**Table of elastic constant C33, shear modulus, elastic constant C44 and density for crystals of four elements**

Ran 8 crystals of four elements in UPET 0.3.1 with PET-OMAD-S. The table lists the resulting elastic constant C33, shear modulus, elastic constant C44 and density.

```
crystal      structure  C33 (GPa)  shear modulus (GPa)  C44 (GPa)  density (g/cm³)
TiTaVC3           I4mm      614.7               174.63     135.99             8.81
Ti4HgPbC2        P-6m2      216.9                73.93      58.89             8.75
Ga3InAsN3         P3m1      235.4                47.59      47.02             6.15
Y3Sc2InSb6        P3m1       85.7                26.68      37.57             6.13
CdAg2GeTe4       I-42m       57.3                15.51      21.16             6.02
Mg3ZnHg2Se6       P3m1       76.9                12.94      10.98             5.31
Ga3AsPN           P3m1      192.0                42.38      39.05             5.11
CaMgGe2O6          R-3      174.9                65.56      37.11             4.14
```

For density, TiTaVC3 is at the top with 8.81 g/cm³ and CaMgGe2O6 at the bottom with 4.14 g/cm³. Crystals with a higher density mostly have a higher elastic constant C44 too. Not without exceptions. One case that does not fit: CdAg2GeTe4 against Ga3AsPN. The density of CdAg2GeTe4 is higher (6.02 g/cm³ against 5.11 g/cm³). Its elastic constant C44 is lower (21.16 GPa against 39.05 GPa). Another exception: Mg3ZnHg2Se6 against CaMgGe2O6. The density of Mg3ZnHg2Se6 is higher, 5.31 g/cm³ against 4.14 g/cm³. Its elastic constant C44 is still lower, 10.98 GPa against 37.11 GPa. TiTaVC3 and Ti4HgPbC2 barely differ in density (8.81 g/cm³, 8.75 g/cm³). In elastic constant C44 they are well apart (135.99 GPa, 58.89 GPa).